Listed below are 13 crystals that contain chlorine together with their elastic constant C11 and band gap, as calculated in VASP 6.6.1 at the PBEsol level.

| crystal | structure | C11 (GPa) | band gap (eV) |
|---|---|---|---|
| K2PdCl4 | P4/mmm | 30.00 | 1.5 |
| YCl3 | ReO3 type | 105.38 | 3.9 |
| Sr2NCl | R-3m | 102.62 | 1.8 |
| Sr2H2BrCl | P4mm | 78.07 | 3.7 |
| Ca3SbCl3 | Pm-3m | 84.69 | 1.6 |
| Cs2PbCl6 | Fm-3m | 16.70 | 1.3 |
| Cs5Br4Cl | I4/m | 27.20 | 4.4 |
| BaSrAsCl | P4/mmm | 63.46 | 0.0 |
| RbAu3IBrCl2 | P4/mmm | 111.74 | 0.0 |
| KClF2 | R-3m | 25.45 | 3.3 |
| SrHCl | P6_3/mmc | 82.39 | 3.4 |
| RbZnCl3 | P6_3/mmc | 33.87 | 4.1 |
| Rb2ZrCl6 | Fm-3m | 19.74 | 3.5 |

The band gap and the elastic constant C11 show no obvious connection across these crystals.